The table covers 7 point defects in crystals that contain iodine. Their gap between filled and empty levels, change in volume per atom and distance to the site's neighbours were not measured but calculated, using r2SCAN+D3(BJ) as implemented in the unnamed plane-wave code.

| crystal | crystal structure | defect | gap between filled and empty levels (eV) | change in volume (%) | mean distance to neighbours (Å) |
|---|---|---|---|---|---|
| SbI3Cl8 | P-1 | O-doped, cell of 36 atoms | 0.54 | −1.6 | 1.8286 |
| NbI2O | C2 | 12.5% Ta | 1.03 | −0.2 | 1.9417 |
| ZrI2Cl2 | P2/c | Se-doped, cell of 30 atoms | 0.72 | 0.2 | 2.6730 |
| Bi2TeI | R-3m | P-doped, cell of 32 atoms | 0.00 | −2.7 | 2.7298 |
| BiI | C2/m | 25% Te | 0.00 | −4.6 | 2.9450 |
| Ga2SnI6 | R3 | In-doped, cell of 36 atoms | 0.33 | −0.5 | 3.1901 |
| K3I2Cl | P-3m1 | S-doped, cell of 24 atoms | 0.00 | −2.1 | 3.3227 |

The distance to the site's neighbours ranged from 1.8286 Å for O-doped SbI3Cl8 to 3.3227 Å for S-doped K3I2Cl. A larger gap between filled and empty levels tended to go with a smaller distance to the site's neighbours in this table. Not every pair followed it. In-doped Ga2SnI6 had a larger gap between filled and empty levels than P-doped Bi2TeI (0.33 eV against 0.00 eV), but a distance to the site's neighbours of 3.1901 Å, which was larger than the 2.7298 Å of P-doped Bi2TeI.